For each of 14 crystals of space group P4/nmm, the table shows the volume per atom and product of resistivity and mean free path. These are calculated values (PBEsol, the unnamed code).

| crystal | volume per atom (Å³) | resistivity × mean free path (×10⁻¹⁶ Ω m²) |
|---|---|---|
| RhRu | 13.424 | 4.09 |
| TaV | 15.380 | 4.42 |
| InCu2 | 15.231 | 6.90 |
| NbW | 16.464 | 7.14 |
| AlAg | 16.246 | 7.80 |
| Cu2Sn | 15.405 | 8.25 |
| AgPd | 15.509 | 9.29 |
| MgAlSi | 17.841 | 10.26 |
| GaAu | 17.016 | 11.78 |
| ZrTiGe | 17.922 | 15.35 |
| NaMgGe | 23.339 | 18.79 |
| ScHfSn | 22.613 | 19.17 |
| NbGeSb | 18.674 | 42.27 |
| NaZnSb | 23.817 | 85.20 |

The product of resistivity and mean free path mostly goes up with the volume per atom. The tendency does not hold for NbW and Cu2Sn. With 16.464 Å³, NbW has a larger volume per atom than Cu2Sn (15.405 Å³), while its product of resistivity and mean free path, 7.14 ×10⁻¹⁶ Ω m², is smaller than that of Cu2Sn (8.25 ×10⁻¹⁶ Ω m²).